Calculations with PET-OMat-S+D3(BJ) in UPET were performed for 8 point defects in crystals that contain indium, and the resulting defect formation energy, outward shift of the neighbours and maximum shift of a host atom are collected in the table below.

```
crystal      crystal structure                                             defect  defect formation energy (eV)  mean outward shift of neighbours (Å)  max. shift of a host atom (Å)
Ga3In5Se5S3                 Cm  Se-on-In antisite (site 5 of 5), cell of 32 atoms                         2.104                                 0.130                           1.22
Ga3InTe4                  P3m1                Te-on-In antisite, cell of 32 atoms                         1.635                                 0.239                           1.20
Al2GaInO6                   R3         Al vacancy (site 2 of 2), cell of 39 atoms                        11.560                                 0.251                           0.39
AlInO3                P6_3/mmc                       In vacancy, cell of 29 atoms                         8.478                                 0.213                           0.21
InSb               zinc blende                Sb-on-In antisite, cell of 32 atoms                         1.198                                 0.104                           0.10
GaIn3N4                    R3m          N vacancy (site 1 of 4), cell of 31 atoms                         1.104                                -0.086                           0.09
AlGaIn2N4                 P3m1                Al-on-Ga antisite, cell of 32 atoms                        -1.699                                -0.053                           0.06
In2CdTe4                   I-4                In-on-Cd antisite, cell of 35 atoms                         0.193                                -0.012                           0.05
```

For most entries, a higher defect formation energy is accompanied by a larger outward shift of the neighbours. The Se-on-In antisite in Ga3In5Se5S3 and the Te-on-In antisite in Ga3InTe4 run against this tendency. Although the Se-on-In antisite in Ga3In5Se5S3 has the higher defect formation energy (2.104 eV, compared with 1.635 eV for the Te-on-In antisite in Ga3InTe4), its outward shift of the neighbours of 0.130 Å is smaller than the 0.239 Å of the Te-on-In antisite in Ga3InTe4. The outward shift of the neighbours ranges from -0.086 Å for the N vacancy in GaIn3N4 to 0.251 Å for the Al vacancy in Al2GaInO6.

Defect energies are for neutral defects, with atoms exchanged with the pure elements.